Data set: crystals that contain niobium and their maximum atomic spin moments

The maximum atomic spin moments of 11 crystals that contain niobium are given below. These values come from calculations with SCAN in VASP. Before these calculations, all structures had been relaxed with PBEsol. Note on the mass column: it comes from the formula alone, not from the calculations.

| crystal | structure | max. spin moment of an atom (μB) | mean atomic mass (u) |
|---|---|---|---|
| NbFeO4 | Cmmm | 4.139 | 35.5 |
| NbMnB4 | Pmmm | 3.217 | 31.8 |
| TaNbCr2O8 | Imm2 | 2.802 | 42.2 |
| Nb3VO8 | C2/m | 2.043 | 38.1 |
| NbVO4 | Pc | 1.734 | 34.6 |
| NbVO4 | Pbcn | 1.716 | 34.6 |
| Ti2NbVO8 | Immm | 1.669 | 30.6 |
| TiNbV2O8 | Cmm2 | 1.473 | 30.9 |
| NbRuO4 | Cmmm | 0.818 | 43.0 |
| Ti3NbO8 | P-4m2 | 0.422 | 30.4 |
| Hf2TiNbO8 | Pmmm | 0.403 | 52.1 |

Plotting the mean atomic mass against the maximum atomic spin moment would give a scattered picture. In this table the two show no clear connection. We now average the maximum atomic spin moment over two groups. For the 4 crystals that contain titanium, the mean is 0.992 μB. For all others it is 2.353 μB. Look at the column for the maximum atomic spin moment. Its largest entry, 4.139 μB, is that of NbFeO4. Its smallest entry, 0.403 μB, is that of Hf2TiNbO8.